**Table of transverse speed of sound and elastic constant C44 across crystals of space group I-42d**

This memo covers 14 crystals of space group I-42d. Their transverse speed of sound and elastic constant C44 come from PET-MAD-S 1.6 calculations run in UPET 0.3.1 and are given in the table that follows.

```
crystal	transverse speed of sound (km/s)	C44 (GPa)
NaGaS2	1.9	23
CdSiAs2	2.6	46
Hf2SiN4	3.4	126
CdSnAs2	2.0	31
CdGeAs2	2.3	39
AgBO2	3.6	94
CuSiP2	2.7	32
LiGaSe2	2.1	28
BeSnP2	3.5	63
CdPbAs2	1.7	27
Zr2SiN4	4.1	114
GaCuTe2	2.0	33
Hf2GeN4	3.3	117
AgInTe2	1.4	16
```

Of the crystals listed, Hf2SiN4 has the highest elastic constant C44 (126 GPa) and AgInTe2 has the lowest elastic constant C44 (16 GPa). Sorting by elastic constant C44 and by transverse speed of sound gives broadly similar orders, since crystals with a higher elastic constant C44 tend to have a higher transverse speed of sound. When Hf2SiN4 and AgBO2 are compared, the tendency is reversed: Hf2SiN4 has the higher elastic constant C44, 126 GPa against 94 GPa, yet its transverse speed of sound is lower, 3.4 km/s against 3.6 km/s. The series CdSiAs2 46 GPa, CdGeAs2 39 GPa, CdSnAs2 31 GPa, CdPbAs2 27 GPa replaces a single element by the next one down its group, and each replacement lowers the elastic constant C44.